**Maximum atomic spin moment and gap between filled and empty levels across a set of point defects in crystals that contain chlorine**

For 11 point defects in crystals that contain chlorine, we collect here the maximum atomic spin moment and gap between filled and empty levels as calculated with PBE+D3(BJ) using VASP.

| crystal | crystal structure | defect | max. spin moment of an atom (μB) | gap between filled and empty levels (eV) |
|---|---|---|---|---|
| HfNCl | R-3m | 25% O, +1.6% biaxial strain in the (0001) plane | 0.3 | 0.0 |
| LiBiBr2Cl2 | Cmmm | Li vacancy, cell of 23 atoms | 0.1 | 0.0 |
| CuBiSCl2 | Cmcm | 16.7% Sn | 0.1 | 0.0 |
| BiSCl | Pnma | Sb-doped, cell of 24 atoms | 0.2 | 0.1 |
| CdCl2 | R-3m | In-doped, cell of 36 atoms | 0.4 | 0.2 |
| HfTiCl8 | P2 | V-doped, cell of 40 atoms | 1.0 | 0.3 |
| Cd2BrCl3 | P3m1 | O-doped, cell of 24 atoms | 0.7 | 0.3 |
| MnCl2 | P4_2/nmc | Mn vacancy, cell of 23 atoms | 4.3 | 0.4 |
| MgCl2 | R-3m | 3.12% Se, +2% biaxial strain in the (0001) plane | 0.5 | 0.7 |
| ScCl3 | R-3 | S-doped, +1.5% biaxial strain in the (0001) plane, cell of 32 atoms | 0.5 | 0.8 |
| BeCl2 | Ibam | 5% Se | 0.5 | 1.0 |

Broadly, crystals with a larger gap between filled and empty levels also tend to have a larger maximum atomic spin moment. Not every crystal follows this pattern. Compare S-doped ScCl3 and V-doped HfTiCl8, whose gap between filled and empty levels values are 0.8 eV and 0.3 eV, respectively. Although the gap between filled and empty levels of S-doped ScCl3 is larger, its maximum atomic spin moment (0.5 μB) is smaller than that of V-doped HfTiCl8 (1.0 μB). Splitting the table helps here: the 3 crystals that contain bismuth average 0.0 eV in gap between filled and empty levels, the remaining ones 0.5 eV.